Films with (11-20) faces: surface energy and band gap

The table lists surface energy and band gap for 11 films with (11-20) faces. All values were calculated with PBEsol in VASP.

| crystal | crystal structure | film | surface energy (J/m²) | band gap (eV) |
|---|---|---|---|---|
| LiAgCl2(11-20) | R-3m | 3.7 Å | 0.17 | 3.968 |
| MgPb2(11-20) | P-6m2 | 6.9 Å | 0.44 | 0.000 |
| AlIn4P5(11-20) | R3m | 4.1 Å | 0.59 | 1.810 |
| InBP2(11-20) | P3m1 | 3.6 Å | 0.21 | 0.834 |
| WN(11-20) | WC type | 4.3 Å | 2.26 | 0.000 |
| Cr2Te3(11-20) | R-3 | 10.2 Å | 0.69 | 0.000 |
| LiAgF2(11-20) | P6_3/mmc | 5.9 Å | 0.52 | 1.813 |
| TiVCN(11-20) | R3m | 8.8 Å | 3.04 | 0.000 |
| FeCo(11-20) | WC type | 6.1 Å | 2.68 | 0.000 |
| Al2GaCu2(11-20) | P3m1 | 4.1 Å | 1.07 | 0.000 |
| AlNiCu2(11-20) | R-3m | 3.9 Å | 1.77 | 0.000 |

TiVCN(11-20) has the highest surface energy in the table, 3.04 J/m². LiAgCl2(11-20) has the lowest surface energy, 0.17 J/m². Sort the rows by band gap, and the surface energy mostly falls. Exceptions exist. Take AlIn4P5(11-20): its band gap, 1.810 eV, is larger than that of MgPb2(11-20), 0.000 eV. Yet its surface energy, 0.59 J/m², is higher than that of MgPb2(11-20), 0.44 J/m². LiAgF2(11-20) and InBP2(11-20) likewise go against the tendency. With 1.813 eV, LiAgF2(11-20) has the larger band gap of the two. InBP2(11-20) has 0.834 eV. Yet the surface energy of LiAgF2(11-20), 0.52 J/m², is higher than that of InBP2(11-20), 0.21 J/m².